Table of density, formation energy and volume per atom for crystals of three elements

Calculations with PBE in VASP gave the density, formation energy and volume per atom listed here for 20 crystals of three elements. No calculation is needed for the mean atomic mass, which follows from the formula.

```
crystal    structure  mean atomic mass (u)  density (g/cm³)  formation energy (eV/atom)  volume per atom (Å³)
Mn4SbAs3       P-6m2                    71            6.891                       -0.17                17.058
GaAl3As4       P-43m                    56            3.961                       -0.45                23.598
Al2In3Sb5       Imm2                   101            4.950                       -0.13                33.788
WMo3N4        P6_3mc                    66           10.762                       -0.38                10.178
FeCo6Ni7      P4/mmm                    59            8.725                        0.12                11.152
KTaO3            R3m                    54            6.795                       -2.67                13.101
HfCdO3           R32                    68            8.324                       -2.50                13.521
Li4PH         I4_1/a                    10            1.164                       -0.54                14.204
LuScS3          R-3c                    63            4.419                       -1.72                23.756
FeCo2Pd2      I4/mmm                    77            9.854                       -0.01                13.028
ZrTi3S8         Cmmm                    41            3.282                       -1.22                20.712
AlGa3Sb4          Cm                    90            4.990                       -0.16                30.084
ZnBeSe2         P3m1                    58            4.714                       -0.70                20.461
LiAg5F6        P-3m1                    55            6.608                       -1.27                13.827
Rb2SnI6        Fm-3m                   117            4.165                       -0.99                46.563
Ag2IBr          C2/m                   106            6.457                       -0.33                27.166
PdRuGe2         P2_1                    88            9.697                       -0.31                15.102
ZrTa4C5         C2/m                    88           12.595                       -0.72                11.537
In2SeS        Pmn2_1                    85            5.128                       -0.49                27.577
TiSiO4          Fmmm                    23            1.804                       -2.90                21.466
```

At 46.563 Å³, the volume per atom of Rb2SnI6 is the largest in the table. The smallest is that of WMo3N4, at 10.178 Å³. Crystals with a larger volume per atom mostly have a lower density. The tendency does not hold for In2SeS and Li4PH. Although the volume per atom of In2SeS, 27.577 Å³, is larger than that of Li4PH, 14.204 Å³, its density of 5.128 g/cm³ is higher than the 1.164 g/cm³ of Li4PH. Although its atoms take up more room, In2SeS is denser than Li4PH. The reason is the mean atomic mass: 85 u for In2SeS against 10 u for Li4PH. Density is mean atomic mass over volume per atom, and here the mass outweighs the volume. Averaged over the 3 crystals that contain aluminium, the volume per atom is 29.157 Å³. For the rest it is 18.848 Å³.